**Computed values for crystals of space group C2/m: maximum atomic spin moment and band gap on the k-point mesh**

Maximum atomic spin moment and band gap on the k-point mesh, calculated with PBE+U in VASP, for 8 crystals of space group C2/m. Values are below. Zero stands for any gap under 0.1 eV.

| crystal | max. spin moment of an atom (μB) | gap on the k-point mesh (eV) |
|---|---|---|
| Na3CoNi4O8 | 1.8 | 0.00 |
| Rb2K2Mn3O6 | 3.7 | 0.00 |
| Na3Mn2PdO6 | 4.3 | 0.00 |
| Ba2GdAg5Se6 | 6.9 | 1.02 |
| Cr9Ag2O19 | 2.8 | 0.00 |
| Ti2Ni2O7 | 2.1 | 1.33 |
| CrFe3Ag4O8 | 4.3 | 0.52 |
| Li2CoOF3 | 3.0 | 1.41 |

In this table, knowing the maximum atomic spin moment of a crystal tells you little about its band gap on the k-point mesh. The two are not clearly linked.